## Films that contain phosphorus: minimum direct gap, ionisation energy and electron affinity

For 9 films that contain phosphorus we tabulate the minimum direct gap, ionisation energy and electron affinity. These are computed results, obtained with optB86b-vdW using VASP. The geometries used here come from an earlier relaxation with r2SCAN.

```
crystal           crystal structure    film  minimum direct gap (eV)  ionisation energy (eV)  electron affinity (eV)
BaZn2P2(100)                 I4/mmm   7.9 Å                    0.374                     4.0                   3.591
InBP2(11-20)                    R3m   5.4 Å                    0.399                     4.4                   4.223
InB3Sb2P2(11-20)                R3m   9.3 Å                    0.601                     4.9                   4.514
In3SbAsP(010)                    Cm   6.6 Å                    0.852                     5.0                   4.563
HgP4(010)                    P2_1/c  15.6 Å                    0.535                     5.1                   4.585
Al2BAsP2(100)                 I-4m2   3.6 Å                    1.671                     5.2                   3.563
AlInP2(100)                   P-4m2  14.0 Å                    1.475                     5.4                   4.422
Na3PN2O6(010)                  Imm2  15.7 Å                    2.405                     5.5                   3.090
AlGaPN(11-20)                  P3m1   5.2 Å                    1.290                     5.5                   4.387
```

There is a tendency, rather than a strict rule, for a larger minimum direct gap to accompany a higher ionisation energy. Compare Al2BAsP2(100) with AlGaPN(11-20). The minimum direct gap is 1.671 eV for Al2BAsP2(100) and 1.290 eV for AlGaPN(11-20), so Al2BAsP2(100) has the larger minimum direct gap, but its ionisation energy is lower: 5.2 eV against 5.5 eV. If we separate out the 3 crystals that contain aluminium, their mean minimum direct gap comes to 1.479 eV, compared with 0.861 eV for the rest.